**Computed band gap and mean nearest-neighbour distance for sheets that contain oxygen**

We calculated the band gap and mean nearest-neighbour distance of 11 sheets that contain oxygen with PBEsol as implemented in VASP 6.6.1, and the table that follows reports the values obtained.

```
crystal	band gap (eV)	mean nearest-neighbour distance (Å)
Hf4P2Se3Cl2O	0.3	2.4027
Ca2CuBr2O2	0.0	2.3732
W2Se3O	1.3	2.2881
Cu2SO	0.0	2.1189
GaFeBr2O2	0.4	2.1145
NbWSO3	0.0	2.0967
MgGe3O4	2.1	2.0029
ReWO6	0.0	1.8102
ZrMo2O8	3.3	1.7826
Cd2AsPO6	1.2	1.7809
MoSeO6	0.0	1.7280
```

The calculated mean nearest-neighbour distance reaches its largest value for Hf4P2Se3Cl2O, namely 2.4027 Å, and its smallest for MoSeO6, namely 1.7280 Å. Comparing the mean nearest-neighbour distance with the band gap, we find no consistent pattern in these data. Although the mean nearest-neighbour distance is almost identical for ZrMo2O8 (1.7826 Å) and Cd2AsPO6 (1.7809 Å), their band gap differs markedly, at 3.3 eV against 1.2 eV.